**Calculated minimum optical phonon frequency, volume per atom and maximum zone-centre phonon frequency without LO shift of crystals of three elements**

For each of 9 crystals of three elements, we calculated the minimum optical phonon frequency, volume per atom and maximum zone-centre phonon frequency without LO shift with PET-OMAD-S, using UPET, and the results are collected in the table below.

| crystal | min. optical phonon at Γ (cm⁻¹) | volume per atom (Å³) | max. phonon at Γ, no LO shift (cm⁻¹) |
|---|---|---|---|
| Al3InSb4 (P-4m2) | 44 | 30.39 | 331 |
| Pb5As3H (P6_3/mcm) | -197 | 23.78 | 238 |
| Rb2NbCl6 (Fm-3m) | 39 | 27.39 | 327 |
| Al5InN6 (P31m) | 166 | 11.19 | 747 |
| CdPb4Te5 (I4/m) | -33 | 32.09 | 108 |
| MgCdS2 (R3m) | 58 | 23.63 | 331 |
| Mg2SeS (P3m1) | 61 | 24.27 | 324 |
| ReW3O12 (Cm) | -28 | 13.67 | 1003 |
| K5NaSe3 (P-62m) | -31 | 35.48 | 243 |

At one end of the range is K5NaSe3, whose volume per atom is largest in the table at 35.48 Å³, and at the other end is Al5InN6, whose volume per atom is smallest, at 11.19 Å³. As a rule, though not without exceptions, the crystals whose maximum zone-centre phonon frequency without LO shift is higher have a smaller volume per atom. Look at Al3InSb4 and Pb5As3H to see that the rule is not strict: Al3InSb4 has a higher maximum zone-centre phonon frequency without LO shift (331 cm⁻¹ against 238 cm⁻¹), but a larger volume per atom (30.39 Å³ against 23.78 Å³). In the table of phonon frequencies, a negative entry is how an imaginary frequency is usually written. An imaginary frequency means that the structure is not stable in this form.